Using VASP with PBEsol, we calculated the maximum gap near the Fermi level and change in volume per atom of 9 point defects in crystals that contain gallium. The table summarises these values.

```
crystal	crystal structure	defect	max. gap near the Fermi level (eV)	change in volume (%)
InGaZnO4	R3m	Sn-doped, cell of 28 atoms	0.78	3.7
AlGaO3	R32	Sn-doped, cell of 40 atoms	3.25	3.0
ScAlGa2N4	P-42m	Cd-doped, cell of 32 atoms	2.16	2.6
Ga2InN3	P6_3mc	Sn-doped, cell of 36 atoms	0.21	2.4
Ga3As2P	P3m1	Se-doped, cell of 36 atoms	0.40	1.9
Ga2InP3	Imm2	6.67% Si, −1% biaxial strain in the (001) plane	1.08	0.6
Al3Ga2N5	R-3m	16.7% Si	2.18	0.1
Al2Ga2As3P	Pm	16.7% Si	0.52	-0.3
AlGa3P4	P3m1	8.33% Si	0.95	-0.4
```

The change in volume per atom ranges from −0.4 % for AlGa3P4 with 8.33% Si up to 3.7 % for Sn-doped InGaZnO4. In this table, the change in volume per atom and the maximum gap near the Fermi level show no clear relation to each other. If we separate out the 4 crystals that contain phosphorus, their change in volume per atom averages 0.4 %. For the rest, the average is 2.4 %.